# The density of states near the Fermi level and Fermi velocity of crystals of the CsCl type

Below you will find 10 crystals of the CsCl type. Their density of states near the Fermi level and Fermi velocity were calculated with rSCAN, and GPAW 26.7.0 was the program used. One detail to keep in mind is that the crystal structures were relaxed with PBEsol before these calculations were made. Keep in mind that the mean atomic mass needs no calculation of this kind, since the formula already fixes it.

```
crystal,mean atomic mass (u),DOS within 0.2 eV of the Fermi level (states/eV per atom),mean Fermi velocity (×10⁵ m/s)
BeCo,34.0,0.86,3.803
TiNi,53.3,1.25,3.648
TiCo,53.4,0.61,4.328
MnFe,55.4,0.96,3.749
CaCd,76.2,0.60,7.872
TiPd,77.1,1.42,3.826
CoPd,82.7,0.82,4.254
CaHg,120.3,0.54,8.444
TiPt,121.5,1.31,4.067
CaTl,122.2,0.43,10.305
```

As a general pattern, the density of states near the Fermi level tends to be lower where the Fermi velocity is higher. Some crystals may not follow it. Looking closely, TiPd and TiNi do not fit the pattern. The Fermi velocity is 3.826 ×10⁵ m/s for TiPd and 3.648 ×10⁵ m/s for TiNi, while the density of states near the Fermi level is 1.42 states/eV per atom for TiPd and 1.25 states/eV per atom for TiNi, so the density of states near the Fermi level of TiPd is higher. A second exception appears when we compare TiPt with BeCo. Of the two, TiPt has the higher Fermi velocity (4.067 ×10⁵ m/s against 3.803 ×10⁵ m/s), yet its density of states near the Fermi level is higher than that of BeCo (1.31 states/eV per atom against 0.86 states/eV per atom). Two crystals, BeCo and TiPd, have nearly equal Fermi velocity (3.803 ×10⁵ m/s, 3.826 ×10⁵ m/s). Their density of states near the Fermi level, on the other hand, is clearly different: 0.86 states/eV per atom compared with 1.42 states/eV per atom. Of the crystals listed, 3 contain calcium. Their mean Fermi velocity is 8.874 ×10⁵ m/s, while the others have a mean of 3.954 ×10⁵ m/s.